Calculated mean nearest-neighbour distance, density and band gap of crystals of space group C2/m that contain bismuth

We calculated the mean nearest-neighbour distance, density and band gap of 16 crystals of space group C2/m that contain bismuth with PBE, using Quantum ESPRESSO. The results are given in the table. The mean atomic mass is not a calculated result. It follows from the formula.

\begin{tabular}{lrrrr}
\hline
crystal & mean nearest-neighbour distance (Å) & mean atomic mass (u) & density (g/cm³) & band gap (eV) \\
\hline
K4AgAuBi2 & 3.2212 & 109.9 & 5.0 & 0.8 \\
Bi & 3.2124 & 209.0 & 10.2 & 0.0 \\
TlBiTeSe & 3.1152 & 155.0 & 7.7 & 0.4 \\
PdBi2 & 2.8823 & 174.8 & 11.1 & 0.0 \\
NaLi2Bi3S6 & 2.7742 & 71.3 & 5.2 & 1.5 \\
NiBi2 & 2.7132 & 158.9 & 10.9 & 0.0 \\
In2Ni3Bi2 & 2.7076 & 117.7 & 9.8 & 0.0 \\
TaPb2BiS6 & 2.5761 & 99.7 & 6.5 & 0.5 \\
Pb2BiPS6 & 2.4723 & 84.7 & 5.9 & 0.0 \\
BiS2 & 2.4440 & 91.0 & 5.9 & 1.1 \\
NaBiO2 & 2.2037 & 66.0 & 6.1 & 1.6 \\
Sr4NbBiO8 & 2.1896 & 55.7 & 5.5 & 0.5 \\
InAg3Bi2O6 & 2.1514 & 79.4 & 7.5 & 1.5 \\
In2Ag3BiO6 & 2.1433 & 71.5 & 7.2 & 1.8 \\
Y4NbBi2SbO14 & 2.1254 & 55.1 & 6.5 & 2.2 \\
Ti3Bi4O12 & 1.9981 & 61.7 & 7.6 & 1.8 \\
\hline
\end{tabular}

There is a tendency for the mean atomic mass to increase with the mean nearest-neighbour distance. An exception is NaLi2Bi3S6. Its mean nearest-neighbour distance is larger than that of BiS2 (2.7742 Å against 2.4440 Å), but its mean atomic mass is lower: 71.3 u against 91.0 u. At 3.2212 Å, the mean nearest-neighbour distance of K4AgAuBi2 is the largest in the set. The mean nearest-neighbour distance of Ti3Bi4O12 is the smallest, at 1.9981 Å. K4AgAuBi2 and Bi have nearly the same mean nearest-neighbour distance, 3.2212 Å and 3.2124 Å. Their mean atomic masses differ clearly, 109.9 u against 209.0 u.

The calculations say nothing about whether each of these crystals can be made. Some are known only on paper.